Crystals of space group Pmm2: mean nearest-neighbour distance and maximum zone-centre phonon frequency without LO shift

For 7 crystals of space group Pmm2, the mean nearest-neighbour distance and maximum zone-centre phonon frequency without LO shift were calculated with PET-OMat-S, using UPET, and the results are collected in the following table.

```
crystal,mean nearest-neighbour distance (Å),"max. phonon at Γ, no LO shift (cm⁻¹)"
Zr2HfVN4,2.2059,566
CaMgMn2Bi4,3.0441,170
MnFeNiPd,2.5706,249
Ge7Pb,2.5354,264
Ni3Cu2AgSn2,2.6388,227
TaCrN2,2.1309,651
Al2Cu3Ag3,2.6773,274
```

Of the crystals listed, TaCrN2 has the highest maximum zone-centre phonon frequency without LO shift, at 651 cm⁻¹, and CaMgMn2Bi4 the lowest maximum zone-centre phonon frequency without LO shift, at 170 cm⁻¹. As a rule, though with some exceptions, the crystals with a larger mean nearest-neighbour distance are those with a lower maximum zone-centre phonon frequency without LO shift. Al2Cu3Ag3 departs from this tendency. Its mean nearest-neighbour distance is larger than that of MnFeNiPd (2.6773 Å against 2.5706 Å), yet its maximum zone-centre phonon frequency without LO shift is higher (274 cm⁻¹ against 249 cm⁻¹).